Table of minimum optical phonon frequency and maximum zone-centre phonon frequency without LO shift for crystals of space group Cmcm that contain phosphorus

For each of the 6 crystals of space group Cmcm that contain phosphorus below, the minimum optical phonon frequency and maximum zone-centre phonon frequency without LO shift were calculated with MACE-MPA-0, using MACE.

\begin{tabular}{lrr}
\hline
crystal & min. optical phonon at Γ (cm⁻¹) & max. phonon at Γ, no LO shift (cm⁻¹) \\
\hline
NaMgPO3 & -604.7 & 794 \\
Au2GeP2 & -62.1 & 493 \\
Au2SiP2 & -133.5 & 485 \\
Au2PbP2 & 12.4 & 427 \\
Li2AgP & -46.5 & 392 \\
NiP & 90.8 & 256 \\
\hline
\end{tabular}

The minimum optical phonon frequency and the maximum zone-centre phonon frequency without LO shift tend to move in opposite directions across the table. Au2GeP2 does not follow this pattern: its maximum zone-centre phonon frequency without LO shift is higher than that of Au2SiP2 (493 cm⁻¹ against 485 cm⁻¹), yet its minimum optical phonon frequency is higher (-62.1 cm⁻¹ against -133.5 cm⁻¹). In terms of minimum optical phonon frequency, NiP comes top with 90.8 cm⁻¹ and NaMgPO3 bottom with -604.7 cm⁻¹.

A negative value in this table denotes an imaginary frequency, which indicates that the structure is not stable in this form.